## Data set: volume per atom and density of crystals of space group P4/mmm

We calculate the volume per atom and density of 18 crystals of space group P4/mmm with LDA, running VASP 6.6.1, and collect the results in this table.

| crystal | volume per atom (Å³) | density (g/cm³) |
|---|---|---|
| TiAgIr2 | 14.39 | 15.58 |
| InPd6Pb | 15.67 | 12.72 |
| TaMoC2 | 10.45 | 11.96 |
| MnRh | 11.84 | 11.07 |
| Cu3Pd2 | 12.30 | 10.90 |
| TiTaC2 | 10.32 | 10.17 |
| CoNiGe2 | 11.86 | 9.20 |
| Pb2SeS | 26.41 | 8.26 |
| AlNi2Ge | 11.63 | 7.75 |
| Ta2VMoSi8 | 13.51 | 7.51 |
| La2GaInO6 | 12.50 | 7.42 |
| Ba2LaTaO6 | 16.01 | 7.16 |
| Sr2SnPbO6 | 13.89 | 7.14 |
| Rb2TaNbO6 | 12.79 | 7.02 |
| SrLi2TaNbO7 | 11.50 | 5.86 |
| ZrTiGe2O6 | 12.32 | 5.13 |
| SrMnSO2 | 13.43 | 5.11 |
| Li5TiAs2N | 13.02 | 3.49 |

The volume per atom ranges from 10.32 Å³ for TiTaC2 to 26.41 Å³ for Pb2SeS. Across these crystals, the volume per atom and the density do not relate in any obvious pattern.

Each density follows from two numbers: the mean atomic mass in u and the volume per atom in Å³. Their ratio, multiplied by 1.6605, gives g/cm³. Cu3Pd2 and ZrTiGe2O6 have nearly the same volume per atom (12.30 Å³ and 12.32 Å³) but clearly different densities (10.90 g/cm³ and 5.13 g/cm³). As a rule, LDA slightly underestimates volumes, so the densities it gives are slightly too high.